### Crystals that contain oxygen: elastic constant C33 and density

Here we compare elastic constant C33 and density for 14 crystals that contain oxygen. The values come from calculations with RPBE, run in SIESTA.

```
crystal             C33 (GPa)  density (g/cm³)
ZrO2 (P4_2/mnm)        412.15            5.125
ScAlO3 (R3c)           242.41            3.906
In2O3 (R-3c)           178.31            6.645
Na2TaNbO6 (P4/mmm)     408.12            5.404
SiO2 (P4_12_12)         52.43            2.345
Sc3AlO6 (R3)           246.87            3.800
SiO2 (rutile)          664.06            4.059
Al2O3 (R-3c)           452.78            3.818
Cs2TaNbO6 (P4/mmm)     296.78            7.280
LaSc3O6 (R3)           186.25            4.617
ScInO3 (R32)           205.25            5.290
TaNbAg2O6 (R3)         197.05            7.503
GaInCu2O4 (P-3m1)      311.48            5.811
ScGaCu2O4 (P-3m1)      357.79            4.993
```

Elastic constant C33 spans from 52.43 GPa for SiO2 (P4_12_12) to 664.06 GPa for SiO2 (rutile). So SiO2 (rutile) has the highest elastic constant C33 and SiO2 (P4_12_12) the lowest elastic constant C33. In this table, density and elastic constant C33 show no clear relation.